For 11 crystals that contain oxygen, the net spin moment per atom, formation energy and volume per atom were calculated with PBE+U, using VASP, and are given in the following table.

```
crystal       structure  net moment per atom (μB)  formation energy (eV/atom)  volume per atom (Å³)
TlCoO2           Pna2_1                     0.000                      -1.059                  15.9
Cr2Ge4Pb3O14         P1                     0.261                      -1.909                  14.4
Rb2NiGe2O6       C222_1                     0.182                      -1.956                  17.1
K2MnAs2O7       P-42_1m                     0.000                      -2.017                  17.8
CdFeBO4            Pnma                     0.000                      -2.034                  11.0
RbFeW2O8          P-3m1                     0.000                      -2.086                  19.0
CsMg2V3O10       P4/mmm                     0.000                      -2.334                  12.8
Ta2Ni3O8            P-1                     0.462                      -2.391                  11.1
GdTlW2O8           C2/c                     0.583                      -2.506                  14.3
GdSClO4          P2_1/c                     1.000                      -2.631                  15.2
V2MnO3F3         Pmn2_1                     0.889                      -2.702                  11.8
```

A larger net spin moment per atom goes, as a rule, with a lower formation energy. A counterexample is provided by Cr2Ge4Pb3O14 and RbFeW2O8. The net spin moment per atom is 0.261 μB for Cr2Ge4Pb3O14 and 0.000 μB for RbFeW2O8, so that of Cr2Ge4Pb3O14 is larger. The formation energy is -1.909 eV/atom for Cr2Ge4Pb3O14 and -2.086 eV/atom for RbFeW2O8, so that of Cr2Ge4Pb3O14 is higher.